Formation energy and lattice parameter a in a set of crystals of space group P3m1

For 10 crystals of space group P3m1, the formation energy and lattice parameter a given below were calculated with PBE+D3(BJ) using VASP 6.6.1.

| crystal | formation energy (eV/atom) | a (Å) |
|---|---|---|
| Cd2AsI | −0.269 | 4.502 |
| CuAuIBr | −0.142 | 4.076 |
| SrHg2SnO5 | −1.028 | 3.520 |
| VMoTe2Se2 | −0.468 | 3.398 |
| Ta2W2TeSe7 | −0.605 | 3.380 |
| Ta2WMoSe8 | −0.697 | 3.353 |
| Pt2Mo2TeSe4S3 | −0.310 | 3.347 |
| YAlO3 | −3.093 | 3.318 |
| MgZnO2 | −2.098 | 3.274 |
| TiAlO3 | −2.830 | 3.023 |

The lattice parameter a and the formation energy tend to rise together: a larger lattice parameter a usually means a higher formation energy. The tendency does not hold for SrHg2SnO5 and Pt2Mo2TeSe4S3. Although SrHg2SnO5 has the larger lattice parameter a, 3.520 Å compared with 3.347 Å, its formation energy of −1.028 eV/atom is lower than the −0.310 eV/atom of Pt2Mo2TeSe4S3. Of the crystals listed, 4 contain oxygen. Their mean lattice parameter a is 3.284 Å, compared with 3.676 Å for the others.